**Calculated minimum direct gap, ionisation energy and electron affinity for films with (001) faces**

For 6 films with (001) faces, the minimum direct gap, ionisation energy and electron affinity were calculated with PBE+D3(BJ) using CP2K. The results are collected in the following table. The crystal structures had been relaxed with PBE beforehand.

| crystal | crystal structure | film | minimum direct gap (eV) | ionisation energy (eV) | electron affinity (eV) |
|---|---|---|---|---|---|
| Rb5H4Cl(001) | I4/mmm | 6.2 Å | 2.892 | 3.6 | 0.7 |
| Mg2ZnO3(001) | Immm | 13.6 Å | 1.445 | 4.4 | 3.0 |
| KSbS2(001) | C2/c | 8.9 Å | 1.451 | 4.7 | 3.3 |
| CsGaS2(001) | C2/c | 8.3 Å | 2.569 | 5.2 | 2.6 |
| MgGeO3(001) | C2/c | 5.1 Å | 2.724 | 6.4 | 3.8 |
| MgSiO3(001) | C2/m | 5.6 Å | 2.644 | 6.6 | 3.9 |

The data suggest that electron affinity and ionisation energy are linked, in the sense that a higher ionisation energy is mostly found together with a larger electron affinity. A counterexample is provided by Mg2ZnO3(001) and CsGaS2(001). The former has the larger electron affinity, 3.0 eV as opposed to 2.6 eV, but the lower ionisation energy, 4.4 eV as opposed to 5.2 eV. Separating out the 3 crystals that contain oxygen gives a mean ionisation energy of 5.8 eV for this subset and 4.5 eV for the others. The crystals MgSiO3(001) and Rb5H4Cl(001) mark the two ends of the range in ionisation energy, with 6.6 eV and 3.6 eV, respectively.